**Band gap, effective electron mass and effective hole mass for a set of crystals that contain tellurium**

This table gives band gap, effective electron mass and effective hole mass for 13 crystals that contain tellurium. None of these values are measured. They come from mBJ calculations carried out in VASP. Before these calculations, the structures were relaxed with a different method, PBE. No calculation was needed for the mean atomic mass, since it follows from the formula.

| crystal | structure | band gap (eV) | electron mass (mₑ) | mean atomic mass (u) | hole mass (mₑ) |
|---|---|---|---|---|---|
| Zn2TeSe | P3m1 | 1.7 | 0.2 | 84.3 | 0.379 |
| Mg2ZnHgTe3Se | Aem2 | 1.7 | 0.2 | 97.0 | 0.379 |
| In2CdTe2Se2 | C2 | 1.5 | 0.2 | 107.9 | 0.335 |
| ZnHgTeSe | P3m1 | 0.7 | 0.1 | 118.1 | 0.232 |
| Mg2Zn2TeSe3 | Fmm2 | 2.8 | 0.2 | 68.0 | 0.530 |
| Zn5Te3Se2 | I-4m2 | 2.2 | 0.2 | 86.8 | 0.351 |
| Cd5HgTeSe2S3 | Pm | 1.2 | 0.2 | 95.4 | 0.440 |
| SiTeS | I2_12_12_1 | 1.6 | 0.6 | 62.6 | 0.905 |
| Cd4TeSeS2 | Pm | 1.4 | 0.2 | 90.0 | 0.423 |
| ZnCd2HgTe2Se2 | Pm | 1.1 | 0.1 | 113.0 | 0.264 |
| ZnBeTeSe | P3m1 | 2.0 | 0.3 | 70.2 | 0.383 |
| Cd4TeSe2S | Amm2 | 1.4 | 0.2 | 95.9 | 0.396 |
| Mg5TeSe2S2 | I-4m2 | 3.0 | 0.3 | 47.1 | 0.783 |

The effective hole mass and the mean atomic mass tend to move in opposite directions here: a larger effective hole mass usually comes with a lower mean atomic mass. Compare Cd5HgTeSe2S3 with Zn2TeSe. Although Cd5HgTeSe2S3 has the larger effective hole mass (0.440 mₑ versus 0.379 mₑ), its mean atomic mass of 95.4 u is higher than the 84.3 u of Zn2TeSe.